**Calculated Fermi velocity and density of states near the Fermi level for crystals of two elements**

The table lists the Fermi velocity and density of states near the Fermi level of 19 crystals of two elements, calculated with WC in PySCF 2.15.1. Prior to these calculations, the structures were relaxed with r2SCAN. The mean atomic mass in the table was obtained directly from the formula and not from the calculations.

| crystal | structure | mean Fermi velocity (×10⁵ m/s) | DOS within 0.2 eV of the Fermi level (states/eV per atom) | mean atomic mass (u) |
|---|---|---|---|---|
| Au3Pt | P-6m2 | 9.0 | 0.378 | 196 |
| TiCd | P4/nmm | 3.7 | 0.596 | 80 |
| AuSn | NiAs type | 11.6 | 0.323 | 158 |
| AlP | WC type | 11.8 | 0.298 | 29 |
| LiHg | CsCl type | 12.2 | 0.300 | 104 |
| IrRu | P-3m1 | 5.2 | 0.881 | 147 |
| BaSi2 | CdI2 type | 6.0 | 0.274 | 64 |
| Pd3Pt | P-6m2 | 2.5 | 2.190 | 129 |
| WN | wurtzite | 3.9 | 0.685 | 99 |
| PtGe2 | I4/mmm | 6.8 | 0.518 | 113 |
| NbS | NiAs type | 5.1 | 0.675 | 62 |
| AlP | rock salt | 6.6 | 0.328 | 29 |
| WN | WC type | 7.2 | 0.506 | 99 |
| WN | zinc blende | 4.9 | 0.916 | 99 |
| NbAu2 | P6/mmm | 5.9 | 0.326 | 162 |
| WN | rock salt | 8.4 | 0.637 | 99 |
| PtGe2 | P6/mmm | 6.2 | 0.668 | 113 |
| Zn3Pt | P-6m2 | 7.5 | 0.371 | 98 |
| PtSn | NiAs type | 9.8 | 0.364 | 157 |

Crystals with a higher Fermi velocity mostly showed a lower density of states near the Fermi level. Against this tendency, the Fermi velocity of Au3Pt (9.0 ×10⁵ m/s) exceeded that of BaSi2 (6.0 ×10⁵ m/s), while the density of states near the Fermi level of Au3Pt, at 0.378 states/eV per atom, was higher than that of BaSi2, at 0.274 states/eV per atom. Among these crystals, the density of states near the Fermi level was highest for Pd3Pt, with 2.190 states/eV per atom, and lowest for BaSi2, with 0.274 states/eV per atom.